Bulk modulus, Fermi velocity and elastic constant C44 of crystals with the fcc structure

For 7 crystals with the fcc structure, I calculated bulk modulus, Fermi velocity and elastic constant C44 with PBE in GPAW 26.7.0, and the table collects them.

```
crystal  bulk modulus (GPa)  mean Fermi velocity (×10⁵ m/s)  C44 (GPa)
Hf                      103                             4.4         68
Zr                       91                             4.8         48
Sc                       51                             2.6         31
Mg                       36                            11.5         24
Pb                       40                            13.7         17
Sn                       47                            14.5         15
Li                       14                             8.0         11
```

The highest Fermi velocity in the table belongs to Sn at 14.5 ×10⁵ m/s, and the lowest to Sc at 2.6 ×10⁵ m/s. There is a tendency for Fermi velocity and elastic constant C44 to move in opposite directions: where the Fermi velocity is higher, the elastic constant C44 is usually lower. Not every crystal follows the trend. For Pb the Fermi velocity is 13.7 ×10⁵ m/s, higher than the 8.0 ×10⁵ m/s of Li, and still its elastic constant C44 (17 GPa) is higher than that of Li (11 GPa).